**Minimum direct gap and formation energy for a set of crystals that contain silicon**

Below are 15 crystals that contain silicon with their minimum direct gap and formation energy. I computed every value in the unnamed plane-wave code at the r2SCAN+D3(BJ) level. These results do not establish that all of the crystals can be produced. Some of them have so far only been described on paper.

| crystal | minimum direct gap (eV) | formation energy (eV/atom) |
|---|---|---|
| SiTe2 (Ibam) | 0.511 | -0.0515 |
| Zn2SiGeSe6 (R3) | 0.725 | -0.3858 |
| SiSeS (P2/m) | 1.143 | -0.5527 |
| Zn2SiGeAs4 (I-4) | 1.190 | -0.2419 |
| Zn2SiGeP4 (I-4) | 1.628 | -0.3409 |
| SiGeSn2O8 (P2/m) | 2.427 | -2.0650 |
| SiC (R3m) | 3.521 | -0.3786 |
| Mg2TiSiO6 (R3) | 3.998 | -3.1196 |
| SiGeO4 (Cmmm) | 4.159 | -2.3828 |
| MgSi2GeO7 (C2) | 5.224 | -2.7100 |
| Si3N4 (P6_3/m) | 5.232 | -1.3402 |
| MgHfSi2O7 (C2) | 5.550 | -3.2825 |
| Mg2HfSiO6 (R3) | 5.732 | -3.1888 |
| SiCO4 (P-6m2) | 6.168 | -1.7527 |
| SiO2 (P6_322) | 6.255 | -3.0140 |

Most crystals with a higher formation energy come out with a smaller minimum direct gap. Against this tendency, the minimum direct gap of SiCO4 (6.168 eV) is larger than that of Mg2TiSiO6 (3.998 eV), although SiCO4 has a higher formation energy (-1.7527 eV/atom against -3.1196 eV/atom).